Below are defect formation energy, outward shift of the neighbours and maximum shift of a host atom of 12 point defects in crystals that contain sodium. We calculated them with UPET at the PET-MAD-S 1.6 level.

```
crystal,crystal structure,defect,defect formation energy (eV),mean outward shift of neighbours (Å),max. shift of a host atom (Å)
Na2Ag2BrCl3,Pmm2,"Na-on-Ag antisite (next to 6 Cl), +2.4% biaxial strain in the (001) plane, cell of 32 atoms",-2.952,0.014,0.04
Na4CaCS,P-6m2,"C vacancy, cell of 27 atoms",-0.512,0.108,0.14
NaMg4Sc,F-43m,"Mg-on-Sc antisite, cell of 24 atoms",-0.269,0.015,0.05
NaAu2,cubic Laves,"Na-on-Au antisite, cell of 24 atoms",-0.229,0.002,0.08
Na2Li4InSb,R-3m,"Na vacancy, cell of 31 atoms",0.558,-0.148,0.62
NaScCdHg,P4mm,"Na-on-Cd antisite, cell of 32 atoms",0.688,0.040,0.15
Na2CdSn,P6_3/mmc,"Na vacancy, cell of 31 atoms",0.782,-0.130,0.46
NaSn2,C2/m,"Sn vacancy (site 5 of 5), cell of 23 atoms",0.947,-0.194,0.88
NaAg2,cubic Laves,"Na vacancy, cell of 23 atoms",1.159,-0.030,0.19
Na2CdPb,F-43m,"Pb vacancy, cell of 31 atoms",1.557,-0.178,0.35
NaAgSe,P4/nmm,"Ag-on-Na antisite, cell of 24 atoms",1.688,-0.035,0.05
Na2Re2AsP,P4mm,"P vacancy, +3% biaxial strain in the (001) plane, cell of 23 atoms",3.337,-0.334,0.47
```

The P vacancy in Na2Re2AsP has the highest defect formation energy here (3.337 eV). The Na-on-Ag antisite in Na2Ag2BrCl3 has the lowest (-2.952 eV). A larger outward shift of the neighbours mostly goes with a lower defect formation energy here. An example against the trend: the Na vacancy in NaAg2 has an outward shift of the neighbours of -0.030 Å, the Na vacancy in Na2Li4InSb one of -0.148 Å. The defect formation energy of the Na vacancy in NaAg2 is 1.159 eV, which is higher than 0.558 eV for the Na vacancy in Na2Li4InSb.

All defects here carry no charge. The energies assume atoms are exchanged with the pure elements.